# Exercise: densities of states near the Fermi level for a set of crystals that contain cobalt

We calculated the densities of states near the Fermi level for 12 crystals that contain cobalt with r2SCAN in GPAW 26.7.0. The results are given in the table. We took the crystal structures as previously relaxed with LDA. The mean atomic mass in the table was not a result of the calculations but followed directly from the formula.

| crystal | structure | DOS within 0.2 eV of the Fermi level (states/eV per atom) | mean atomic mass (u) |
|---|---|---|---|
| Al3Co | Cu3Au type | 0.319 | 35.0 |
| Al5Co2 | C2/m | 0.378 | 36.1 |
| CoNi2Si6 | Immm | 0.118 | 38.3 |
| CoSi2 | fluorite | 0.316 | 38.4 |
| AlCo | CsCl type | 0.329 | 43.0 |
| Co2RuSi6 | P-3m1 | 0.319 | 43.0 |
| Co3NiSi4 | R3 | 0.371 | 43.5 |
| Co2IrSi6 | P-3m1 | 0.280 | 53.2 |
| VCoSe4 | Cmmm | 0.630 | 71.0 |
| ScZrInCo2 | Cmmm | 0.955 | 73.8 |
| ScCoTeSe | P3m1 | 0.744 | 77.6 |
| LuCoTeSe | P3m1 | 0.686 | 110.1 |

As a rule, though not without exceptions, the crystals with the higher density of states near the Fermi level were also those with the higher mean atomic mass. For Al5Co2 compared with Co2IrSi6, the tendency was reversed. The density of states near the Fermi level was 0.378 states/eV per atom against 0.280 states/eV per atom, while the mean atomic mass was 36.1 u against 53.2 u, so Al5Co2 had the higher density of states near the Fermi level and still the lower mean atomic mass. In this set, the density of states near the Fermi level ranged from 0.118 states/eV per atom for CoNi2Si6 to 0.955 states/eV per atom for ScZrInCo2.